**Computed Fermi velocity, density and volume per atom of crystals that contain antimony**

The Fermi velocity, density and volume per atom of 9 crystals that contain antimony were calculated with LDA in GPAW 26.7.0 and are listed below. The mean atomic mass is not a calculated result. It follows from the formula.

| crystal | mean Fermi velocity (×10⁵ m/s) | density (g/cm³) | mean atomic mass (u) | volume per atom (Å³) |
|---|---|---|---|---|
| GaSb (I-4m2) | 12.28 | 7.2 | 95.74 | 22.19 |
| NiSb (zinc blende) | 7.28 | 7.0 | 90.23 | 21.34 |
| MnNiSb (half-Heusler) | 7.02 | 8.2 | 78.46 | 15.80 |
| GaBiSbP (Pmm2) | 5.70 | 6.9 | 107.86 | 25.96 |
| Li3Sb (Cu3Au type) | 5.63 | 3.5 | 35.65 | 17.14 |
| AlBSbAs (P3m1) | 5.42 | 4.9 | 58.62 | 19.91 |
| LaSb (rock salt) | 5.08 | 6.6 | 130.34 | 32.74 |
| YGaSbP (Pmm2) | 3.92 | 4.6 | 77.84 | 28.17 |
| ZrRuSb (half-Heusler) | 2.81 | 8.7 | 104.68 | 20.02 |

No clear link between density and Fermi velocity is visible here.